Here are 12 films with (110) faces that contain molybdenum, each with its surface energy and mean nearest-neighbour distance. None of these numbers is measured. They come from PET-OMAD-S calculations that I ran in UPET 0.3.1.

```
crystal        crystal structure    film  surface energy (J/m²)  mean nearest-neighbour distance (Å)
MoB4(110)                   Immm   7.6 Å                   2.29                                1.833
Mo(110)                      bcc  20.1 Å                   2.99                                2.675
WMoSi3Ge(110)               P4mm   6.9 Å                   2.08                                2.553
ZrAlMoN3(110)               I4mm   6.5 Å                   1.27                                2.034
WMo3(110)                 P4/mmm   4.5 Å                   3.00                                2.570
WMo(110)                  P4/mmm   9.0 Å                   3.24                                2.644
TiMoSi4(110)                F222   6.1 Å                   2.54                                2.433
WMoSi4(110)                 Cmme   7.9 Å                   2.71                                2.448
ZnMoO4(110)                 P2/c   7.2 Å                   0.63                                1.808
TaWMo2(110)              Heusler   9.0 Å                   3.14                                2.661
MoGe2(110)                I4/mmm   4.7 Å                   1.64                                2.582
TaWMo(110)                  I4mm   6.7 Å                   3.15                                2.663
```

I see a general tendency for the mean nearest-neighbour distance to be larger when the surface energy is higher. It is a tendency, not a law. WMo(110) and Mo(110) break the pattern. With 3.24 J/m², WMo(110) has the higher surface energy (against 2.99 J/m² for Mo(110)), while its mean nearest-neighbour distance of 2.644 Å is smaller than the 2.675 Å of Mo(110). Averaging the surface energy gives 2.89 J/m² for the 6 crystals that contain tungsten and 1.89 J/m² for all the others.